## Crystals that contain phosphorus: elastic constant C13 and transverse speed of sound

The table below lists the elastic constant C13 and transverse speed of sound of 14 crystals that contain phosphorus, all calculated with PBEsol in SIESTA.

| crystal | structure | C13 (GPa) | transverse speed of sound (km/s) |
|---|---|---|---|
| AlInP2 | P-4m2 | 57.9 | 3.21 |
| MgGeP2 | I-42d | 56.8 | 3.17 |
| AlP | NiAs type | 73.5 | 4.10 |
| Ca2PI | R-3m | 21.6 | 2.62 |
| NbP | WC type | 157.7 | 4.22 |
| Ba2PI | R-3m | 21.5 | 1.86 |
| AlPS4 | I-4 | 26.1 | 2.74 |
| Al3SbP2 | P3m1 | 37.2 | 3.50 |
| AlIn2P3 | I-4m2 | 55.9 | 2.98 |
| InP | R-3m | 28.2 | 2.59 |
| K4SnP2 | R-3m | 9.1 | 1.84 |
| TaP | I4_1md | 149.5 | 3.27 |
| AlIn3Bi2P2 | R3m | 33.4 | 1.72 |
| MgSiP2 | I-42d | 64.4 | 3.73 |

Broadly speaking, where the elastic constant C13 is higher, the transverse speed of sound is higher as well. Compared with Ca2PI, AlIn3Bi2P2 has the higher elastic constant C13 (33.4 GPa against 21.6 GPa), yet its transverse speed of sound of 1.72 km/s is lower than the 2.62 km/s of Ca2PI. The transverse speed of sound ranges from 1.72 km/s for AlIn3Bi2P2 up to 4.22 km/s for NbP.